Density of states near the Fermi level and maximum atomic spin moment calculated for point defects in crystals that contain silicon

Listed below are the density of states near the Fermi level and maximum atomic spin moment of 9 point defects in crystals that contain silicon. The values were calculated with the unnamed plane-wave code at the r2SCAN level. The crystal structures were not relaxed in these calculations but taken from a prior relaxation with PBE.

| crystal | crystal structure | defect | DOS within 0.4 eV of the Fermi level (states/eV per atom) | max. spin moment of an atom (μB) |
|---|---|---|---|---|
| VSi3C4 | P3m1 | N-doped, cell of 32 atoms | 0.22 | 0.72 |
| Mn3Fe3Si2 | R3m | Sb-doped, cell of 32 atoms | 0.86 | 2.73 |
| V2Si3C5 | P3m1 | C-on-Si antisite (site 2 of 3), cell of 40 atoms | 0.33 | 0.32 |
| Co3NiSiGe | Pm | 16.7% Pd | 0.52 | 1.30 |
| HfCoNiSi2 | I-4m2 | Si-on-Ni antisite, cell of 25 atoms | 0.41 | 0.87 |
| Co2Ni2SiGe | Pm | Ni vacancy (next to 5 Co, 3 Ge, 3 Ni and 2 Si), cell of 23 atoms | 0.55 | 1.32 |
| GdScSi2 | Amm2 | Si vacancy (site 1 of 2), cell of 27 atoms | 0.54 | 7.19 |
| Zr2HfTiSi4 | Pm | Mn-doped, cell of 32 atoms | 0.34 | 3.47 |
| BaEuSi4 | P-3m1 | Ba vacancy, cell of 23 atoms | 0.69 | 6.74 |

A broad positive correlation between maximum atomic spin moment and density of states near the Fermi level is observed, with a larger maximum atomic spin moment mostly going together with a higher density of states near the Fermi level. One counterexample is found in the Si vacancy in GdScSi2, whose maximum atomic spin moment is larger than that of Sb-doped Mn3Fe3Si2 (7.19 μB against 2.73 μB) while its density of states near the Fermi level is lower (0.54 states/eV per atom against 0.86 states/eV per atom). Among the crystals listed, the Si vacancy in GdScSi2 exhibits the largest maximum atomic spin moment, at 7.19 μB, while the C-on-Si antisite in V2Si3C5 exhibits the smallest, at 0.32 μB.